# Bulk moduli for a set of crystals that contain sulfur

This table summarizes bulk moduli of 9 crystals that contain sulfur, as computed at the LDA level with the unnamed code. The mean atomic mass is not a calculated result but follows from the formula.

```
crystal              mean atomic mass (u)  bulk modulus (GPa)
Ga2S3 (Imm2)                           47                  40
SeS (Fm-3m)                            56                  94
TaS2 (P6_3/mmc)                        82                  44
Ag3SI (R3)                             97                  68
SnS (F-43m)                            75                  40
HfGeS (P4/nmm)                         94                 145
TiS (R-3m)                             40                 154
KCSN (Pbcm)                            24                  24
Rb2S (antifluorite)                    68                  21
```

We find the lowest bulk modulus for Rb2S, 21 GPa, and the highest for TiS, 154 GPa. Within this table, mean atomic mass gives little indication of bulk modulus.